Calculated values (PBE, VASP 6.6.1) of the volume per atom and density for 16 crystals that contain nitrogen follow. The formula alone determines the mean atomic mass given in the table.

| crystal | volume per atom (Å³) | mean atomic mass (u) | density (g/cm³) |
|---|---|---|---|
| Sc4AlInN6 (Pmmn) | 11.353 | 33.8 | 4.94 |
| Hf2TaC2N (P-3m1) | 11.805 | 96.0 | 13.50 |
| MgCoGe2N4 (Cm) | 13.460 | 35.6 | 4.39 |
| ZrTi3Nb2N6 (P3m1) | 10.419 | 42.1 | 6.70 |
| Mn6Hg2CN (P4/mmm) | 13.132 | 75.7 | 9.57 |
| La2SnS2N2 (P-6m2) | 20.889 | 69.8 | 5.55 |
| ScInN2 (C2/c) | 12.312 | 46.9 | 6.33 |
| TaNbAsN (Pc) | 16.570 | 90.7 | 9.09 |
| Al3GaP2N2 (Pm) | 15.207 | 30.1 | 3.28 |
| Zr3Hf4C3N4 (I4mm) | 12.255 | 77.1 | 10.45 |
| Ag2HN (R3m) | 13.765 | 57.7 | 6.96 |
| Ga6Sb2P3N (P3m1) | 22.150 | 64.1 | 4.80 |
| Hf3N2O3 (Cmcm) | 14.072 | 76.4 | 9.02 |
| TiPbN2 (R-3m) | 13.253 | 70.8 | 8.87 |
| B8PN7 (Cm) | 6.620 | 13.5 | 3.38 |
| MgGePN (P3m1) | 17.297 | 35.5 | 3.41 |

No clear link between density and volume per atom appears here. Density equals mean atomic mass over volume per atom. In units of u and Å³ this ratio must be multiplied by 1.6605 to give g/cm³. Compare B8PN7 and MgGePN: density 3.38 g/cm³ and 3.41 g/cm³, volume per atom 6.620 Å³ and 17.297 Å³. Similar in one, clearly apart in the other.

Caution: not every crystal here is known to be makeable, and some exist only on paper.